## Computed mean nearest-neighbour distance and surface energy of films with (311) faces

For 8 films with (311) faces, we calculated mean nearest-neighbour distance and surface energy with PET-MAD-S 1.6 as implemented in UPET 0.3.1, and the results are collected below.

\begin{tabular}{lrrrr}
\hline
crystal & crystal structure & film & mean nearest-neighbour distance (Å) & surface energy (J/m²) \\
\hline
Mg(311) & fcc & 9.5 Å & 3.12 & 0.824 \\
AuGe2(311) & fluorite & 5.6 Å & 2.55 & 0.683 \\
Ru(311) & fcc & 4.6 Å & 2.36 & 2.955 \\
Ir(311) & fcc & 6.9 Å & 2.60 & 2.918 \\
Rh(311) & fcc & 9.1 Å & 2.61 & 2.613 \\
Ta(311) & bcc & 4.5 Å & 2.60 & 2.943 \\
Cu3Pt(311) & Cu3Au type & 5.5 Å & 2.51 & 1.997 \\
Cu(311) & fcc & 9.7 Å & 2.47 & 1.862 \\
\hline
\end{tabular}

Knowing the mean nearest-neighbour distance of a crystal here tells you little about its surface energy.